## Crystals of four elements compared by densities of states near the Fermi level

This table gives densities of states near the Fermi level for 9 crystals of four elements. None of these values are measured. They come from vdW-DF-cx calculations carried out in VASP. Structural relaxation was done beforehand with r2SCAN. The mean atomic mass is included for reference. It is fixed by the formula, not computed.

```
crystal	structure	DOS within 0.2 eV of the Fermi level (states/eV per atom)	mean atomic mass (u)
AlNi2AgTe4	I-42m	0.677	95
ZrTa2MoSi2	Fmm2	0.636	101
HfCoCu2Se4	I-42m	0.346	85
BeSnPb2Te4	P2/m	0.081	132
AlCu2AgTe4	I-42m	0.645	97
AlBSbN	P3m1	0.095	43
ZrTi2CN2	I4mm	0.342	38
ZrHfTa2Si2	Fmm2	0.552	115
CoCu2PbSe4	I-42m	0.553	89
```

Knowing the density of states near the Fermi level of a crystal in this table tells you little about its mean atomic mass.